Using GPAW and rSCAN, we calculated the density, lattice parameter a and density of states near the Fermi level of 12 crystals with the Heusler structure, and the table that follows lists them for each crystal.

| crystal | density (g/cm³) | a (Å) | DOS within 0.2 eV of the Fermi level (states/eV per atom) |
|---|---|---|---|
| LiPd2Si | 7.927 | 5.9220 | 0.40 |
| LiAl2Rh | 5.022 | 6.0062 | 0.35 |
| LiGa2Rh | 7.631 | 6.0091 | 0.35 |
| LiPd2Ge | 8.857 | 6.0304 | 0.42 |
| CuRh2Sn | 10.970 | 6.1708 | 0.37 |
| NbMnRu2 | 9.856 | 6.1786 | 0.67 |
| NbIrRu2 | 13.540 | 6.2061 | 1.90 |
| RuWMo2 | 12.958 | 6.2523 | 1.25 |
| NbWMo2 | 12.059 | 6.3672 | 0.45 |
| TaWMo2 | 14.310 | 6.3693 | 0.43 |
| LiPd2Pb | 10.611 | 6.4414 | 0.40 |
| LiIn2Rh | 8.311 | 6.4739 | 0.35 |

A mean density of states near the Fermi level of 1.27 states/eV per atom is found for the 3 crystals that contain ruthenium, against 0.39 states/eV per atom for all the others. There is a general tendency in the table for the density to increase as the density of states near the Fermi level increases. Contrary to this tendency, LiPd2Ge has a higher density of states near the Fermi level than CuRh2Sn (0.42 states/eV per atom against 0.37 states/eV per atom), while its density is lower (8.857 g/cm³ against 10.970 g/cm³).